### Crystals that contain aluminium: density and volume per atom

For this exercise, 10 crystals that contain aluminium were calculated with LDA in VASP 6.6.1, and the table gives their density and volume per atom.

| crystal | structure | density (g/cm³) | volume per atom (Å³) |
|---|---|---|---|
| Al3In3Sb5As | P3m1 | 5.10 | 30.1 |
| Al3Ga3Sb5As | P3m1 | 4.93 | 27.4 |
| Al4CuW | I4/mmm | 5.73 | 17.1 |
| Ta2NbAl9 | C2/m | 6.30 | 15.3 |
| Al4Ni | C2/m | 3.88 | 14.3 |
| TaMnAlCo | F-43m | 10.77 | 12.4 |
| TaAl5Si2C4 | P-3m1 | 4.90 | 11.9 |
| Al4AsN3 | Pm-3m | 4.34 | 10.7 |
| BaHfAl2O6 | R32 | 7.42 | 10.4 |
| Al2B2PN3 | Pmm2 | 3.31 | 9.3 |

Looking down the density column, the largest value belongs to TaMnAlCo (10.77 g/cm³) and the smallest to Al2B2PN3 (3.31 g/cm³). Knowing the density of a crystal here tells us little about its volume per atom. To find the density, divide the mean atomic mass by the volume per atom. If the mass is given in u and the volume in Å³, a factor of 1.6605 converts the result to g/cm³.

With LDA, calculated volumes usually come out a little too small, so the densities come out a little too high.